## Computed maximum shift of a host atom, outward shift of the neighbours and defect formation energy for a set of point defects in crystals that contain oxygen

Each row of the table is one of 6 point defects in crystals that contain oxygen, with its maximum shift of a host atom, outward shift of the neighbours and defect formation energy as obtained from PET-OMat-S+D3(BJ) calculations in UPET.

| crystal | crystal structure | defect | max. shift of a host atom (Å) | mean outward shift of neighbours (Å) | defect formation energy (eV) |
|---|---|---|---|---|---|
| SiO2 | Fddd | O vacancy (site 2 of 2), cell of 35 atoms | 0.281 | -0.279 | 1.201 |
| ZrHfO4 | P2_1/m | Zr vacancy, cell of 23 atoms | 0.700 | 0.178 | 16.278 |
| ZrO2 | P2_1/c | O vacancy (3-fold site), cell of 23 atoms | 0.243 | 0.007 | 1.060 |
| SnO2 | P4_2/mnm | Sn vacancy, cell of 23 atoms | 0.073 | 0.059 | 12.261 |
| MgZnCdO3 | P3m1 | Mg-on-Zn antisite (site 2 of 2), cell of 36 atoms | 0.025 | -0.014 | -2.524 |
| LaYO3 | P3m1 | La vacancy, +2% biaxial strain in the (0001) plane, cell of 29 atoms | 0.616 | 0.279 | 12.489 |

In this table, a larger outward shift of the neighbours mostly goes along with a higher defect formation energy. The O vacancy in SiO2 and the O vacancy in ZrO2 are one counterexample. The outward shift of the neighbours of the O vacancy in ZrO2 (0.007 Å) is larger than that of the O vacancy in SiO2 (-0.279 Å), but the defect formation energy of the O vacancy in ZrO2 (1.060 eV) is lower than that of the O vacancy in SiO2 (1.201 eV). The outward shift of the neighbours ranges from -0.279 Å for the O vacancy in SiO2 to 0.279 Å for the La vacancy in LaYO3.